Calculations with PBE+D3(BJ), run in VASP 6.6.1, supply the mean nearest-neighbour distance and minimum direct gap of the 8 crystals that contain calcium in the table.

| crystal | mean nearest-neighbour distance (Å) | minimum direct gap (eV) |
|---|---|---|
| CaF2 (fluorite) | 2.37 | 7.49 |
| Ca2ZnCl6 (C2/m) | 2.55 | 4.39 |
| CaHBr (P4/nmm) | 2.53 | 3.85 |
| CaMgCd2Cl8 (P2/m) | 2.61 | 3.82 |
| CaZnCl4 (P2/m) | 2.52 | 3.80 |
| Ca4AsI5 (I4/mmm) | 3.00 | 1.91 |
| Ca3NCl3 (Pm-3m) | 2.67 | 1.44 |
| Ca6Bi3Br2Cl (P31m) | 2.94 | 1.07 |

Of all entries, Ca4AsI5 shows the largest mean nearest-neighbour distance (3.00 Å), while CaF2 shows the smallest (2.37 Å). Crystals with a larger mean nearest-neighbour distance tend to have a smaller minimum direct gap. One exception involves Ca2ZnCl6 and CaZnCl4. Although Ca2ZnCl6 has the larger mean nearest-neighbour distance, with 2.55 Å against 2.52 Å, its minimum direct gap of 4.39 eV is larger than that of CaZnCl4, 3.80 eV.